## Defect formation energy and maximum shift of a host atom of point defects in crystals that contain silicon

Below are the defect formation energy and maximum shift of a host atom of 11 point defects in crystals that contain silicon. All values were calculated with SevenNet-l3i5, using SevenNet 0.13.0.

```
crystal	crystal structure	defect	defect formation energy (eV)	max. shift of a host atom (Å)
Si5SnC6	P3m1	C-on-Si antisite (site 4 of 5), cell of 36 atoms	3.81	0.5
SnSiO4	Cmmm	O vacancy (next to 1 Si and 2 Sn), +2% biaxial strain in the (001) plane, cell of 23 atoms	3.30	0.2
ZnSiN2	R3m	N interstitial, cell of 29 atoms	2.28	0.7
SiC	zinc blende	C vacancy, cell of 53 atoms	2.07	0.0
SiGe2	Pm	Si vacancy (site 4 of 4), cell of 23 atoms	1.77	0.3
CaSi2	R-3m	C interstitial, cell of 25 atoms	1.72	0.7
Co3NiSi8	Cmmm	Si vacancy (next to 2 Co and 2 Ni), cell of 23 atoms	1.59	0.1
Si5Ge2C3	C2	Si vacancy (site 2 of 3), cell of 29 atoms	1.16	0.7
LiAlSi	P4/nmm	Si-on-Al antisite, cell of 24 atoms	0.74	0.1
OsSi	P2_13	Os vacancy, cell of 31 atoms	0.43	0.2
Si7Ge3	R3m	F interstitial, cell of 31 atoms	-1.25	1.1
```

Highest value of defect formation energy: the C-on-Si antisite in Si5SnC6, 3.81 eV. Lowest value: the F interstitial in Si7Ge3, -1.25 eV. Sorting by the defect formation energy does not give any clear pattern in the maximum shift of a host atom. Of the crystals in the table, 3 contain germanium. Their mean defect formation energy is 0.56 eV, against 1.99 eV for the remaining ones.

The defects are neutral, and their energies refer to atoms exchanged with the pure elements.